**Mean nearest-neighbour distance and minimum optical phonon frequency across crystals of space group C2/m**

Below are calculated values of the mean nearest-neighbour distance and minimum optical phonon frequency for 10 crystals of space group C2/m. The method throughout was SevenNet-l3i5, run in SevenNet 0.13.0. The column of mean atomic mass comes from the chemical formula, not from the calculations.

\begin{tabular}{lrrr}
\hline
crystal & mean nearest-neighbour distance (Å) & mean atomic mass (u) & min. optical phonon at Γ (cm⁻¹) \\
\hline
ZnAl4SnO8 & 1.91 & 30.00 & -143.1 \\
NbAlO4 & 1.88 & 30.65 & 111.0 \\
Ag2Sb8O21 & 2.04 & 49.22 & 46.4 \\
Rb8NbGaO8 & 2.29 & 54.13 & -195.8 \\
Cd4PbS5 & 2.74 & 81.71 & 43.6 \\
Lu3In2N5 & 2.36 & 82.46 & 91.0 \\
Bi4PClO4 & 2.40 & 96.63 & 22.6 \\
Bi4AsBrO4 & 2.42 & 105.47 & 17.1 \\
Zr2Cr2ReW & 2.72 & 109.42 & 69.1 \\
Zr2Ta2ReW & 2.86 & 152.40 & 71.3 \\
\hline
\end{tabular}

Of the crystals listed, NbAlO4 has the highest minimum optical phonon frequency, at 111.0 cm⁻¹, whilst Rb8NbGaO8 has the lowest, at -195.8 cm⁻¹. Sorting by minimum optical phonon frequency does not bring the mean atomic mass into any recognisable order here. A minus sign on a phonon frequency in this table marks it as imaginary, and a structure with such a frequency is not stable in this form.